# Mean nearest-neighbour distance, formation energy and minimum direct gap of crystals of three elements

This table gives calculated values of the mean nearest-neighbour distance, formation energy and minimum direct gap for 9 crystals of three elements. The calculations used BLYP+D3 as implemented in SIESTA.

```
crystal   structure  mean nearest-neighbour distance (Å)  formation energy (eV/atom)  minimum direct gap (eV)
MgGeN2       Pna2_1                               1.9519                      -0.902                     2.53
Ca4ClF7          Pm                               2.3147                      -4.051                     6.00
MgGeP2       Pna2_1                               2.4040                      -0.518                     1.61
GaInP2         P3m1                               2.4627                      -0.379                     0.29
MgCd5S6        P3m1                               2.5296                      -1.047                     1.46
ZnCdCl4        C2/m                               2.5412                      -1.471                     3.76
MgCdCl4        C2/m                               2.5759                      -1.928                     3.89
Al2InSb3       P3m1                               2.7357                      -0.352                     0.37
Sr2I3Br        P3m1                               3.2481                      -2.382                     4.17
```

Among these crystals, the mean nearest-neighbour distance is largest for Sr2I3Br and smallest for MgGeN2, at 3.2481 Å and 1.9519 Å respectively. In this table, the mean nearest-neighbour distance and the formation energy show no clear relation to each other.